# Calculated Fermi velocities for crystals of the WC type

The table listed the Fermi velocities of 15 crystals of the WC type, calculated with PBE in Quantum ESPRESSO 7.5. Structural relaxation had been carried out earlier with a different method, PBEsol. The mean atomic mass was not a calculated result. It followed directly from the chemical formula.

```
crystal  mean Fermi velocity (×10⁵ m/s)  mean atomic mass (u)
SiC                               10.78                  20.0
BP                                15.14                  20.9
TiCo                               2.23                  53.4
MoN                                6.54                  55.0
NiCu                               3.62                  61.1
CoCu                               3.20                  61.2
MoP                                6.27                  63.5
CoRh                               3.67                  80.9
ZnCd                              12.67                  88.9
TaC                                3.73                  96.5
SrLa                               2.31                 113.3
TaCo                               2.81                 119.9
ZrHf                               3.33                 134.9
CdHg                              12.13                 156.5
AuPt                               7.42                 196.0
```

BP showed the highest Fermi velocity in the table (15.14 ×10⁵ m/s), while the lowest Fermi velocity, 2.23 ×10⁵ m/s, was found for TiCo. The mean atomic mass and the Fermi velocity showed no evident connection among these crystals. A mean Fermi velocity of 2.98 ×10⁵ m/s was found for the 4 crystals that contain cobalt, compared with 7.63 ×10⁵ m/s for the remainder.